### Table of effective electron mass and band gap for crystals that contain titanium

Here we collect calculated effective electron mass and band gap for 8 crystals that contain titanium. The calculations used PBEsol and were run in VASP.

<table>
<tr><th>crystal</th><th>structure</th><th>electron mass (mₑ)</th><th>band gap (eV)</th></tr>
<tr><td>ZrTiO4</td><td>Pnc2</td><td>2.6</td><td>3.12</td></tr>
<tr><td>TiSi2SnO8</td><td>I-4m2</td><td>2.2</td><td>2.79</td></tr>
<tr><td>SrCaTi2O6</td><td>Pmm2</td><td>0.6</td><td>1.96</td></tr>
<tr><td>ZrTi3SO7</td><td>Cm</td><td>1.7</td><td>1.81</td></tr>
<tr><td>SrTiIn2O6</td><td>R32</td><td>1.1</td><td>1.78</td></tr>
<tr><td>TiGeO4</td><td>Pmn2_1</td><td>0.6</td><td>1.61</td></tr>
<tr><td>BaTi2SnO6</td><td>Fm-3m</td><td>0.6</td><td>1.42</td></tr>
<tr><td>Ca2TiMnO6</td><td>Fm-3m</td><td>0.5</td><td>0.73</td></tr>
</table>

The band gap and the effective electron mass tend to go together in this table: a larger band gap usually comes with a larger effective electron mass. The trend does not hold for SrCaTi2O6 and SrTiIn2O6. The band gap is 1.96 eV for SrCaTi2O6 and 1.78 eV for SrTiIn2O6, while the effective electron mass is 0.6 mₑ and 1.1 mₑ respectively, so the effective electron mass of SrCaTi2O6 is smaller. The band gap is largest for ZrTiO4 (3.12 eV) and smallest for Ca2TiMnO6 (0.73 eV). As a rule, the band gaps obtained with PBEsol come out smaller than those measured. Whether all of these crystals can be made is not something these calculations show, and some of them exist only on paper.